Crystals that contain silicon: effective electron mass and Debye temperature

We calculated the effective electron mass and Debye temperature of 15 crystals that contain silicon with GFN1-xTB, using tblite. The results are listed below.

```
crystal        structure  electron mass (mₑ)  elastic Debye temperature (K)
ZrSi3C4             Amm2               1.751                          621.4
ZrSi5N8              I-4               4.133                          603.5
SiGe7Sn2C10           C2               0.518                          588.9
HfSi3C4             Amm2               0.625                          547.8
Si2CN4            P2_1/m               0.857                          932.2
Si7PbC8            F-43m               0.466                          762.9
HfSi4GeN8            R3m               1.317                          758.1
Si7SnC8            F-43m               0.452                          853.8
SiGe         zinc blende               0.303                          384.0
Si3GeSnC5         C222_1               0.474                          718.3
Si10GeSn              Cm               0.340                          449.8
Si4GeC5            I-4m2               0.424                          890.6
SiC7               P-43m               0.507                         1584.0
Si2SnN4             Imma               0.224                          818.8
Si3SnC4            P-43m               0.518                          743.4
```

Of all entries, ZrSi5N8 has the largest effective electron mass (4.133 mₑ) and Si2SnN4 the smallest effective electron mass (0.224 mₑ). Knowing the effective electron mass of a crystal in this table tells little about its Debye temperature. For the 4 entries that contain nitrogen, the mean effective electron mass comes to 1.633 mₑ. The other entries average 0.580 mₑ.